Crystals that contain lanthanum: density and volume per atom

The table lists the density and volume per atom of 11 crystals that contain lanthanum, calculated with PET-OMat-S in UPET. The mean atomic mass column follows directly from each formula and was not calculated.

| crystal | density (g/cm³) | mean atomic mass (u) | volume per atom (Å³) |
|---|---|---|---|
| LaCo2P2 (I4/mmm) | 6.6 | 64 | 15.95 |
| LaPtSn (P-62m) | 10.4 | 151 | 24.19 |
| LaYGa2O6 (R32) | 6.5 | 46 | 11.80 |
| LaTl (CsCl type) | 9.0 | 172 | 31.75 |
| LaMgAg2 (Heusler) | 6.6 | 95 | 23.91 |
| LaNi2SiBi (I4mm) | 8.4 | 99 | 19.50 |
| LaAlGa (P-6m2) | 5.3 | 79 | 24.65 |
| La3Ta2N3O4 (I-4m2) | 8.5 | 74 | 14.35 |
| LaGaO3 (Pnma) | 6.9 | 51 | 12.27 |
| LaYCo4Au4As4 (Pm) | 10.5 | 111 | 17.58 |
| LaSn2Pb (P4/mmm) | 8.4 | 146 | 28.90 |

Where the mean atomic mass is higher, the volume per atom is mostly larger too. LaYCo4Au4As4 and LaAlGa run against this: LaYCo4Au4As4 has the higher mean atomic mass (111 u against 79 u), yet its volume per atom is smaller, 17.58 Å³ against 24.65 Å³.